Calculations with PBE, run in FLEUR, provide the densities of states near the Fermi level of the 10 crystals of four elements in the table below. The crystal structures come from an earlier relaxation with PBEsol. The calculations do not produce the mean atomic mass. It follows from the formula.

| crystal | mean atomic mass (u) | DOS within 0.2 eV of the Fermi level (states/eV per atom) |
|---|---|---|
| Al4NiIrRu2 (Pmm2) | 70.1 | 0.210 |
| TaWMoSi6 (Cm) | 69.9 | 0.253 |
| Al5NiCu2Rh2 (C2/m) | 52.7 | 0.310 |
| ZrHf2TaN4 (R-3m) | 85.6 | 0.352 |
| CuAgAuBi (P3m1) | 144.3 | 0.359 |
| InNi3Cu3Bi (Pm) | 86.3 | 0.532 |
| ZrTi2NbSi4 (Pmmm) | 49.0 | 0.539 |
| TiNbSiGe (Pmmm) | 60.4 | 0.547 |
| BaFe2AsP (I4mm) | 71.0 | 0.561 |
| Ti4Sn2CN (P-3m1) | 56.9 | 0.600 |

- Of all entries, Ti4Sn2CN has the highest density of states near the Fermi level, at 0.600 states/eV per atom, and Al4NiIrRu2 the lowest density of states near the Fermi level, at 0.210 states/eV per atom.
- We find no clear pattern between the density of states near the Fermi level and the mean atomic mass in these crystals.
- A similar density of states near the Fermi level, 0.352 states/eV per atom for ZrHf2TaN4 and 0.359 states/eV per atom for CuAgAuBi, does not bring a similar mean atomic mass. The values are 85.6 u and 144.3 u.
- The 3 crystals that contain titanium have a mean density of states near the Fermi level of 0.562 states/eV per atom, the others a mean of 0.368 states/eV per atom.